The table below lists 6 single layers with their mean nearest-neighbour distance, energy above the bulk and maximum atomic spin moment, all calculated with PBE+D3(BJ) in GPAW 26.7.0.

```
crystal   mean nearest-neighbour distance (Å)  energy above the bulk (J/m²)  max. spin moment of an atom (μB)
VAlSe2S2                                2.380                         0.456                             0.466
ScVTe10                                 2.824                         0.381                             1.034
ScCuAsCl                                2.476                         0.392                             0.251
VOF                                     1.968                         0.406                             1.835
Hf2VS6                                  2.458                         0.440                             0.976
NiBr2                                   2.535                         0.248                             1.408
```

NiBr2 sits at the low end with an energy above the bulk of 0.248 J/m², and VAlSe2S2 at the high end with 0.456 J/m². The energy above the bulk and the mean nearest-neighbour distance tend to move in opposite directions in this table. VAlSe2S2 has a higher energy above the bulk than VOF (0.456 J/m² vs. 0.406 J/m²), yet the mean nearest-neighbour distance of VAlSe2S2 is larger: 2.380 Å vs. 1.968 Å.